Table of density of states near the Fermi level and work function for films that contain indium

I ran PBEsol calculations in VASP 6.6.1 for 15 films that contain indium, and the table gives their density of states near the Fermi level and work function.

```
crystal         crystal structure                     film  DOS within 0.2 eV of the Fermi level (states/eV per atom)  work function (eV)
ScInTe2(10-10)                  –  11 Å, In at the surface                                                       0.36               3.768
InAs(001)               rock salt                   16.9 Å                                                       0.59               4.585
AlInTeC(11-20)                R3m                    5.3 Å                                                       0.61               4.317
InN(110)                rock salt                    4.9 Å                                                       0.37               4.675
Al2In3Ag2(001)                  –   7 Å, Al at the surface                                                       0.43               4.292
In2AuSb3(010)                Imm2                   20.9 Å                                                       0.52               4.729
Sc3In(111)             Cu3Au type                   10.3 Å                                                       1.79               3.810
LuYInNi2(010)                Amm2                    7.7 Å                                                       0.78               3.663
InPt2Sn(10-10)                  –   7 Å, In at the surface                                                       0.39               4.020
Ta3In(001)                      –  13 Å, In at the surface                                                       0.74               3.763
InP(110)                rock salt                    5.8 Å                                                       0.65               4.694
In2Sn(001)                      –   7 Å, In at the surface                                                       0.48               4.087
InNi3Pd(100)                    –   7 Å, In at the surface                                                       1.41               4.466
InPd3(100)                 I4/mmm                    4.1 Å                                                       0.61               4.816
In2Te(110)                      –  12 Å, In at the surface                                                       0.36               4.222
```

The largest work function in the table belongs to InPd3(100) (4.816 eV), the smallest to LuYInNi2(010) (3.663 eV). Across the table, the density of states near the Fermi level and the work function vary without a clear pattern between them.